For each of 7 crystals of four elements, the table gives the minimum direct gap, volume per atom and density as calculated with HSE06+D3 in VASP.

| crystal | minimum direct gap (eV) | volume per atom (Å³) | density (g/cm³) |
|---|---|---|---|
| Hf2TiSe5S (P3m1) | 0.8 | 24.0 | 6.382 |
| H4CSN2 (P2_1/c) | 5.6 | 11.9 | 1.329 |
| In2Bi2Te3S3 (Pm) | 1.1 | 29.1 | 6.432 |
| Mg2Al2Te2S3 (P-3m1) | 3.7 | 23.9 | 3.499 |
| Zr2Sn2SeS7 (P3m1) | 2.0 | 23.7 | 4.219 |
| H2C4SN (P2_1/c) | 3.9 | 12.1 | 1.649 |
| Ga7InTe3Se5 (P3m1) | 1.0 | 27.7 | 5.165 |

Where the volume per atom is larger, the density is mostly higher too. Compare Mg2Al2Te2S3 with Zr2Sn2SeS7: the volume per atom is 23.9 Å³ against 23.7 Å³, so larger for Mg2Al2Te2S3, while the density of Mg2Al2Te2S3 is lower, 3.499 g/cm³ against 4.219 g/cm³. For reference, density is mean atomic mass divided by volume per atom, and with u and Å³ the conversion to g/cm³ is a factor of 1.6605.